We calculate ionisation energy, surface energy, minimum direct gap and electron affinity for 9 films that contain oxygen with PBEsol, using Quantum ESPRESSO 7.5, and list them below.

```
crystal       crystal structure    film  ionisation energy (eV)  surface energy (J/m²)  minimum direct gap (eV)  electron affinity (eV)
CoSbO4(110)                Imma   4.2 Å                     5.7                    1.0                      0.4                     5.3
YZnPO(11-20)               R-3m   9.6 Å                     4.2                    1.1                      1.2                     3.0
CdPbO2(010)              P2_1/m   8.0 Å                     5.2                    0.4                      2.2                     3.1
HfO2(100)              P4_2/nmc   5.4 Å                     4.6                    1.9                      2.6                     2.0
HfTiO4(110)            I4_1/amd   9.5 Å                     7.5                    1.0                      3.2                     4.3
ZrGeO4(101)              I4_1/a   4.4 Å                     7.1                    1.2                      3.4                     3.7
ZrO2(001)                  Pnma   9.7 Å                     7.5                    1.2                      3.5                     4.0
NbGaO4(100)               I-4m2   3.8 Å                     7.9                    0.6                      4.1                     4.0
BeO(10-10)             wurtzite  14.0 Å                     7.1                    1.5                      5.9                     1.4
```

A larger minimum direct gap mostly goes with a higher ionisation energy. Not every pair follows the rule. The minimum direct gap of HfO2(100) is larger than that of CoSbO4(110), 2.6 eV against 0.4 eV, yet its ionisation energy, 4.6 eV, is lower than that of CoSbO4(110), 5.7 eV. The minimum direct gap ranges from 0.4 eV for CoSbO4(110) to 5.9 eV for BeO(10-10).